**Volume per atom, density and band gap of crystals that contain bismuth**

The table lists volume per atom, density and band gap for 12 crystals that contain bismuth, calculated with HSE06 in VASP. The mean atomic mass follows directly from each formula and is not an output of the calculations.

```
crystal    structure  mean atomic mass (u)  volume per atom (Å³)  density (g/cm³)  band gap (eV)
NaFeBi2O6         R3                    59                 13.46            7.314           1.50
TaVBi2O8       I-4m2                    65                 15.02            7.165           4.08
Ba2RuBiO6      Fm-3m                    68                 15.15            7.461           1.34
InBiO3            Cm                    74                 16.41            7.524           3.72
BaBiO3          C2/m                    79                 16.43            7.968           0.90
CuBiO2          R-3m                    76                 17.19            7.353           1.74
Bi2TeO2       I4/mmm                   116                 20.05            9.568           0.31
Ga4BiAs3       P-43m                    89                 24.83            5.958           0.32
SrBi2S6        P-31m                    78                 27.94            4.609           0.78
Ge2Bi2Te5         Cm                   133                 32.99            6.719           0.40
BiTe       rock salt                   168                 33.10            8.442           0.00
InCdBiTe         R3m                   141                 36.99            6.328           0.00
```

The largest volume per atom belongs to InCdBiTe, at 36.99 Å³, and the smallest volume per atom to NaFeBi2O6, at 13.46 Å³. In this table, a larger volume per atom usually comes with a higher mean atomic mass.

An exception: SrBi2S6 has a larger volume per atom than Bi2TeO2 (27.94 Å³ against 20.05 Å³), yet its mean atomic mass is lower (78 u against 116 u). Mean volume per atom: 16.24 Å³ for the 7 crystals that contain oxygen, 31.17 Å³ for the remaining ones.